# Calculated work function and surface energy of films that contain aluminium

Using the unnamed code, the work function and surface energy were calculated at the r2SCAN level for 9 films that contain aluminium, and the values are summarised in the following table.

```
crystal         crystal structure    film  work function (eV)  surface energy (J/m²)
NbAl5Ni2(100)              I4/mmm   5.9 Å               4.481                    1.9
Al2Ru(100)                   Fddd   8.2 Å               4.657                    2.6
Al3Cu2(11-20)               P-3m1   6.1 Å               4.661                    1.1
AlCo(110)               CsCl type  12.0 Å               4.939                    2.4
AlCuAg(100)                  I4mm  11.0 Å               4.227                    1.5
AlAg8(001)                 I4/mmm   6.1 Å               4.314                    1.0
Al2CoRu(110)              Heusler  10.4 Å               4.756                    2.5
Al3Ag(11-20)                P-6m2  13.0 Å               4.282                    1.0
TiNbAlC(11-20)              P-6m2   6.1 Å               3.347                    2.7
```

At 4.939 eV, the work function of AlCo(110) is the largest in the set. The smallest value, 3.347 eV, belongs to TiNbAlC(11-20). For the crystals in the table, the work function and the surface energy appear to be unrelated. Al2Ru(100) and Al3Cu2(11-20) are almost indistinguishable in work function (4.657 eV against 4.661 eV), yet their surface energy differs substantially, being 2.6 J/m² for Al2Ru(100) and 1.1 J/m² for Al3Cu2(11-20).